## Calculated minimum optical phonon frequency, maximum zone-centre phonon frequency without LO shift and density for crystals that contain barium

Below you will find 11 crystals that contain barium. Their minimum optical phonon frequency, maximum zone-centre phonon frequency without LO shift and density were calculated with MACE-MPA-0, and MACE was the program used.

| crystal | structure | min. optical phonon at Γ (cm⁻¹) | max. phonon at Γ, no LO shift (cm⁻¹) | density (g/cm³) |
|---|---|---|---|---|
| BaNa2S2 | P-3m1 | 103.2 | 211.41 | 2.965 |
| BaCa2PbO | P4/mmm | 52.2 | 229.78 | 5.336 |
| BaY2FeO6 | R-3 | 49.8 | 529.90 | 4.934 |
| Ba3Au2O6 | I4/mmm | 45.2 | 514.69 | 7.751 |
| Ba2LaSbO6 | C2/m | 18.0 | 682.45 | 6.313 |
| BaZr2PbO6 | I4mm | −38.5 | 756.78 | 6.744 |
| BaSrHf2O6 | I-42m | −40.5 | 769.42 | 7.805 |
| Ba2SrSn3O9 | P-3m1 | −92.2 | 710.21 | 6.632 |
| Ba2CaSn3O9 | Amm2 | −123.6 | 713.56 | 6.322 |
| Ba3GeTe4 | Pm-3m | −145.0 | 107.74 | 5.075 |
| Ba3Zr2TiO9 | P4/mmm | −316.1 | 743.92 | 5.924 |

As a general pattern, the density tends to be higher where the maximum zone-centre phonon frequency without LO shift is higher. Some crystals may not follow it. Looking closely, Ba3Zr2TiO9 and Ba3Au2O6 do not fit the pattern. The maximum zone-centre phonon frequency without LO shift is 743.92 cm⁻¹ for Ba3Zr2TiO9 and 514.69 cm⁻¹ for Ba3Au2O6, while the density is 5.924 g/cm³ for Ba3Zr2TiO9 and 7.751 g/cm³ for Ba3Au2O6, so the density of Ba3Zr2TiO9 is lower. A quick scan shows that the density ranges from 2.965 g/cm³ for BaNa2S2 up to 7.805 g/cm³ for BaSrHf2O6. In this table, a negative phonon frequency stands for an imaginary frequency. An imaginary frequency tells us that the structure is not stable in this form.